Formation energy and mean nearest-neighbour distance in crystals that contain nickel, calculated values

Below are 8 crystals that contain nickel. The columns give their formation energy and mean nearest-neighbour distance. These values come from PBEsol calculations in VASP 6.6.1.

| crystal | structure | formation energy (eV/atom) | mean nearest-neighbour distance (Å) |
|---|---|---|---|
| FeNiB | Fmmm | -0.3160 | 2.11 |
| Fe2NiS4 | spinel | -0.5460 | 2.15 |
| NiS2 | Pa-3 | -0.3751 | 2.16 |
| Ni4Si3Ge | Pmc2_1 | -0.5280 | 2.28 |
| Co2NiPdSi4 | P1 | -0.5674 | 2.34 |
| Al2NiCu | P-6m2 | -0.3144 | 2.48 |
| Mn2FeNi4Pt | Pmm2 | -0.0839 | 2.49 |
| TiNi | P2_1/m | -0.4121 | 2.51 |

TiNi has the largest mean nearest-neighbour distance in the table, at 2.51 Å. FeNiB has the smallest, at 2.11 Å. In this table, the formation energy and the mean nearest-neighbour distance show no clear relation.